Mean nearest-neighbour distance, electron affinity and surface energy of films with (010) faces

Table 1 lists the mean nearest-neighbour distance, electron affinity and surface energy of 12 films with (010) faces, calculated at the PBEsol level with VASP 6.6.1.

| crystal | crystal structure | film | mean nearest-neighbour distance (Å) | electron affinity (eV) | surface energy (J/m²) |
|---|---|---|---|---|---|
| SnSiO4(010) | P2_1/c | 9.1 Å | 1.79 | 5.88 | 1.135 |
| Zn3CdO4(010) | Cm | 6.6 Å | 1.94 | 4.88 | 0.891 |
| Ge2N2O(010) | Cc | 8.1 Å | 1.80 | 4.79 | 1.493 |
| Cd5HgTe3Se3(010) | Cm | 20.0 Å | 2.66 | 4.73 | 0.269 |
| InAlN2(010) | Cm | 5.0 Å | 1.91 | 4.47 | 1.829 |
| MgCd3Se2S2(010) | Cm | 10.5 Å | 2.49 | 4.25 | 0.416 |
| AlGa2Sb3(010) | Imm2 | 19.5 Å | 2.64 | 4.15 | 0.547 |
| AlGa3Sb4(010) | Cm | 8.7 Å | 2.64 | 4.06 | 0.566 |
| BaAg2SnS4(010) | I222 | 7.1 Å | 2.48 | 4.02 | 0.259 |
| Ga4InSb4P(010) | Cm | 4.3 Å | 2.51 | 3.88 | 0.452 |
| Al2GaIn2P5(010) | Cm | 4.0 Å | 2.34 | 3.78 | 0.671 |
| ScIn2Cu3O6(010) | C2/m | 14.8 Å | 1.90 | 3.71 | 0.958 |

A larger mean nearest-neighbour distance mostly goes together with a lower surface energy. One departure from this trend involves AlGa2Sb3(010) and BaAg2SnS4(010): although the mean nearest-neighbour distance of AlGa2Sb3(010) is larger (2.64 Å versus 2.48 Å), its surface energy, 0.547 J/m², is higher than that of BaAg2SnS4(010), 0.259 J/m². The mean nearest-neighbour distance hardly distinguishes Zn3CdO4(010) (1.94 Å) from InAlN2(010) (1.91 Å), but the surface energy does, at 0.891 J/m² and 1.829 J/m². Among the crystals listed, the largest mean nearest-neighbour distance is found for Cd5HgTe3Se3(010), at 2.66 Å, while SnSiO4(010) has the smallest, at 1.79 Å.